The following table summarises gap between filled and empty levels and maximum atomic spin moment for 6 point defects in crystals that contain rhodium. The values were computed in VASP 6.6.1 at the r2SCAN level.

| crystal | crystal structure | defect | gap between filled and empty levels (eV) | max. spin moment of an atom (μB) |
|---|---|---|---|---|
| Na2LiRh3O6 | C2/m | Na vacancy, cell of 35 atoms | 0.00 | 0.103 |
| Rh2O3 | R-3c | Rh vacancy, cell of 39 atoms | 0.19 | 0.286 |
| MgRhF6 | R-3 | Sb-doped, cell of 32 atoms | 0.00 | 0.482 |
| RhBO3 | R-3c | Ru-doped, cell of 40 atoms | 0.80 | 0.819 |
| MgRh2O4 | spinel | Cr-doped, cell of 28 atoms | 1.54 | 2.863 |
| MnRh2O4 | spinel | Rh-on-Mn antisite, cell of 28 atoms | 0.79 | 4.369 |

A larger maximum atomic spin moment mostly goes with a larger gap between filled and empty levels. One departure from this is found for Sb-doped MgRhF6 compared with the Rh vacancy in Rh2O3. The maximum atomic spin moment is larger for Sb-doped MgRhF6 (0.482 μB against 0.286 μB), but the gap between filled and empty levels is smaller (0.00 eV against 0.19 eV).